The minimum direct gaps shown below were not measured but calculated, with PBE+D3(BJ) in CP2K, for 6 crystals that contain gold. Before these calculations, the crystal structures had already been relaxed with a different method, PBEsol. The mean atomic mass is listed only for comparison, since it can be found from the formula without any calculation.

```
crystal    structure  minimum direct gap (eV)  mean atomic mass (u)
Cs4Au6S5        P31m                     2.32                124.92
KAuO2           Cmcm                     1.94                 67.02
Cs6CuAuO2      P-6m2                     1.51                109.00
Rb6CuAuO2      P-6m2                     1.04                 80.53
K6CuAuO2       P-6m2                     0.94                 52.71
Na3AuH4O4         Cm                     0.16                 27.83
```

Of all the crystals listed, Cs4Au6S5 has the largest minimum direct gap (2.32 eV) and Na3AuH4O4 the smallest (0.16 eV). There is a clear trend between the minimum direct gap and the mean atomic mass. On the whole, the crystals with a larger minimum direct gap also show a higher mean atomic mass. We should not expect the rule to hold for every pair. For KAuO2 and Cs6CuAuO2, the minimum direct gap values are 1.94 eV and 1.51 eV, so KAuO2 has the larger one, but the mean atomic mass values are 67.02 u and 109.00 u, and the mean atomic mass of KAuO2 is lower. If we follow one element down its group while keeping everything else fixed, as in K6CuAuO2 0.94 eV, Rb6CuAuO2 1.04 eV, Cs6CuAuO2 1.51 eV, the minimum direct gap goes up at each step.